Transverse speed of sound, maximum zone-centre phonon frequency without LO shift and minimum optical phonon frequency of crystals of space group Imm2

This table covers 10 crystals of space group Imm2. For each crystal it gives the transverse speed of sound, maximum zone-centre phonon frequency without LO shift and minimum optical phonon frequency. The values come from calculations with MACE-MPA-0+D3(BJ) in MACE.

| crystal | transverse speed of sound (km/s) | max. phonon at Γ, no LO shift (cm⁻¹) | min. optical phonon at Γ (cm⁻¹) |
|---|---|---|---|
| SrSc2TiO6 | 3.212 | 705.0 | 96 |
| AlGa2N3 | 4.442 | 703.2 | 160 |
| Al2B3PN4 | 5.935 | 912.6 | 181 |
| Ga2BP3 | 3.346 | 526.8 | 97 |
| Al2GaB2As5 | 2.915 | 457.4 | 64 |
| AlGa2SbAs2 | 2.439 | 335.3 | 63 |
| BaSc2TiO6 | 3.351 | 713.0 | 113 |
| Al3In2As4P | 2.610 | 400.6 | 51 |
| LuYAl2O6 | 3.593 | 773.3 | 74 |
| Mg2Zn3O5 | 3.095 | 568.9 | 81 |

Crystals with a higher minimum optical phonon frequency mostly have a higher transverse speed of sound as well. The tendency does not hold for SrSc2TiO6 and LuYAl2O6. The minimum optical phonon frequency of SrSc2TiO6 is 96 cm⁻¹, that of LuYAl2O6 is 74 cm⁻¹. The transverse speed of sound of SrSc2TiO6 is 3.212 km/s, that of LuYAl2O6 is 3.593 km/s, so it is lower for SrSc2TiO6. The mean minimum optical phonon frequency is 59 cm⁻¹ for the 3 crystals that contain arsenic. It is 115 cm⁻¹ for the others.

Keep in mind that some of these crystals exist only on paper. The calculations do not show which of them can be made.